# Comparison of extinction coefficient at 589 nm and volume per atom across crystals of space group I4/mmm

Calculations with r2SCAN in VASP gave the extinction coefficient at 589 nm and volume per atom of the 17 crystals of space group I4/mmm shown below. Unlike the other columns, the mean atomic mass requires no calculation, only the formula.

\begin{tabular}{lrrr}
\hline
crystal & extinction coefficient at 589 nm & mean atomic mass (u) & volume per atom (Å³) \\
\hline
Ca2GeO4 & 0.0 & 31 & 11.71 \\
VCu8 & 3.9 & 62 & 11.96 \\
Ti3Bi4O12 & 0.0 & 62 & 12.57 \\
CaTa2Bi2O9 & 0.0 & 69 & 13.32 \\
Ta2PbBi2O9 & 0.0 & 81 & 13.59 \\
BaTa2Bi2O9 & 0.0 & 76 & 13.75 \\
PdPb3O4 & 1.5 & 99 & 16.06 \\
Ba2SnO4 & 0.0 & 65 & 16.47 \\
BaPdPb2O4 & 0.4 & 90 & 16.80 \\
Ba3In2O6 & 0.3 & 67 & 17.42 \\
Ba2PdPbO4 & 1.4 & 82 & 17.53 \\
MgGe2SeS2 & 2.3 & 52 & 19.94 \\
Lu5YAl2N2 & 3.1 & 105 & 20.06 \\
MgSn2SeS2 & 1.4 & 67 & 23.91 \\
In & 6.1 & 115 & 26.31 \\
Sn3Te2Se & 5.2 & 115 & 30.70 \\
Pb3Te2Se & 3.3 & 159 & 33.15 \\
\hline
\end{tabular}

Crystals with a higher extinction coefficient at 589 nm tend to have a larger volume per atom as well. Compare VCu8 and Ba3In2O6. The extinction coefficient at 589 nm is higher for VCu8 (3.9) than for Ba3In2O6 (0.3), while the volume per atom is smaller for VCu8 (11.96 Å³) than for Ba3In2O6 (17.42 Å³). Crystals that contain oxygen, 10 in number, show a mean extinction coefficient at 589 nm of 0.4, while the others show 3.6. Some of these crystals exist only on paper. Calculations of this kind do not show which of them can be made.